The table lists the defect formation energy, outward shift of the neighbours, density of states near the Fermi level and maximum shift of a host atom of 8 point defects in crystals that contain arsenic, calculated with PBE in the unnamed code.

| crystal | crystal structure | defect | defect formation energy (eV) | mean outward shift of neighbours (Å) | DOS within 0.4 eV of the Fermi level (states/eV per atom) | max. shift of a host atom (Å) |
|---|---|---|---|---|---|---|
| LaAs | rock salt | La vacancy, cell of 31 atoms | 6.5 | 0.104 | 0.377 | 0.10 |
| CoAs | Pnma | Co-on-As antisite, cell of 32 atoms | 2.3 | 0.058 | 0.637 | 0.14 |
| BaCuRuAs2 | I-4m2 | Ru vacancy, cell of 24 atoms | 0.3 | 0.041 | 0.729 | 0.07 |
| Nb4AsP3 | C2 | P vacancy (site 1 of 2), cell of 31 atoms | 4.3 | 0.021 | 0.409 | 0.05 |
| TaNb3AsP3 | Cm | P-on-Nb antisite (site 1 of 3), cell of 24 atoms | 3.9 | -0.002 | 0.394 | 0.13 |
| TaSiAs | P4/nmm | Ta-on-As antisite, cell of 24 atoms | 3.1 | -0.004 | 0.318 | 0.09 |
| Al2AsP | R-3m | P-on-Al antisite, cell of 52 atoms | 1.1 | -0.008 | 0.318 | 0.11 |
| Ga2In2Sb3As | R3m | As-on-In antisite (site 2 of 2), cell of 32 atoms | 1.0 | -0.017 | 0.138 | 0.05 |

Of all entries, the La vacancy in LaAs has the largest outward shift of the neighbours (0.104 Å) and the As-on-In antisite in Ga2In2Sb3As the smallest outward shift of the neighbours (-0.017 Å). Crystals with a higher density of states near the Fermi level tend to have a larger outward shift of the neighbours. An exception appears when the Ru vacancy in BaCuRuAs2 is compared with the La vacancy in LaAs. With a density of states near the Fermi level of 0.729 states/eV per atom against 0.377 states/eV per atom, the Ru vacancy in BaCuRuAs2 has the higher density of states near the Fermi level, while its outward shift of the neighbours (0.041 Å) is smaller than that of the La vacancy in LaAs (0.104 Å).

Only neutral defects are included. Atoms added or removed are exchanged with the pure elements.